**Summary of calculated formation energy, Young's modulus, elastic constant C12 and transverse speed of sound in crystals that contain bismuth**

We calculated the formation energy, Young's modulus, elastic constant C12 and transverse speed of sound of 7 crystals that contain bismuth with PET-OMat-S, using UPET 0.3.1, and collect the results here.

\begin{tabular}{lrrrrr}
\hline
crystal & structure & formation energy (eV/atom) & Young's modulus (GPa) & C12 (GPa) & transverse speed of sound (km/s) \\
\hline
CuAuBiSb & P3m1 & 0.00 & 45.96 & 69 & 1.245 \\
Ni2Bi3 & P-3m1 & 0.15 & 26.99 & 57 & 0.940 \\
FeRhBiAs & P3m1 & 0.03 & 77.64 & 44 & 1.732 \\
InSnBi & I4mm & 0.04 & 16.50 & 40 & 0.832 \\
BaHfBiSb & R3m & -0.58 & 61.69 & 22 & 1.736 \\
CsBi2 & cubic Laves & -0.29 & 35.46 & 20 & 1.329 \\
YBi & rock salt & -0.88 & 67.19 & 17 & 1.838 \\
\hline
\end{tabular}

Of all the crystals listed, Ni2Bi3 has the highest formation energy (0.15 eV/atom) and YBi the lowest (-0.88 eV/atom). Crystals with a higher formation energy mostly have a lower transverse speed of sound, though the trend is not strict. One exception is Ni2Bi3, with a formation energy of 0.15 eV/atom and a transverse speed of sound of 0.940 km/s, compared with InSnBi, with a formation energy of 0.04 eV/atom and a transverse speed of sound of 0.832 km/s. Its formation energy is higher, but its transverse speed of sound is higher.